Worked example: bulk modulus and density of crystals that contain tellurium

In the table that follows, each of 6 crystals that contain tellurium is listed with its bulk modulus and density, as calculated in GPAW 26.7.0 with PBE+D3(BJ).

```
crystal,bulk modulus (GPa),density (g/cm³)
GaInTeSe (P3m1),27,5.5
InTe (C2/m),31,6.7
ZrTe2 (CdI2 type),34,6.8
SnTe2 (P6_3mc),48,6.8
Mo4Te3Se4S (P3m1),54,7.4
WTeSe (P-6m2),53,9.9
```

There is a general tendency for the bulk modulus to be higher in crystals whose density is higher, even if not every pair follows it. One exception is WTeSe compared with Mo4Te3Se4S. Its density of 9.9 g/cm³ exceeds the 7.4 g/cm³ of Mo4Te3Se4S, while its bulk modulus of 53 GPa is lower than the 54 GPa of Mo4Te3Se4S. The density is highest for WTeSe, at 9.9 g/cm³, and lowest for GaInTeSe, at 5.5 g/cm³.